Table of Poisson's ratio, Debye temperature and lattice parameter a for crystals of space group Pmm2

The table lists Poisson's ratio, Debye temperature and lattice parameter a for 10 crystals of space group Pmm2, calculated with GFN1-xTB in tblite 0.8.0.

| crystal | Poisson's ratio | elastic Debye temperature (K) | a (Å) |
|---|---|---|---|
| Si5Ge6Sn | 0.2926 | 345.1 | 4.0734 |
| Al3In3AsP5 | 0.3269 | 306.6 | 4.0735 |
| B3AsP2 | 0.1738 | 838.5 | 3.2698 |
| Al5GaAs5P | 0.3023 | 332.4 | 3.9618 |
| Si5Sn3 | 0.3386 | 293.6 | 4.1128 |
| B4PN3 | 0.1678 | 1470.1 | 2.7477 |
| B4SbAsP2 | 0.1882 | 687.0 | 3.3463 |
| AlGa3SbP3 | 0.3070 | 318.4 | 4.0507 |
| Al4SbAsP2 | 0.3202 | 340.4 | 3.9669 |
| Si3PbC4 | 0.2386 | 636.0 | 3.2516 |

The Poisson's ratio ranges from 0.1678 for B4PN3 up to 0.3386 for Si5Sn3. In most pairs, the crystal with the higher Debye temperature has the lower Poisson's ratio. The tendency does not hold for Al4SbAsP2 and Al5GaAs5P. The Debye temperature of Al4SbAsP2 is higher, at 340.4 K against 332.4 K, but its Poisson's ratio is higher: 0.3202 against 0.3023. The 3 crystals that contain boron have a mean Poisson's ratio of 0.1766. The others average 0.3037. Calculations of this kind do not show whether all of these crystals can be made, and some of them exist only on paper.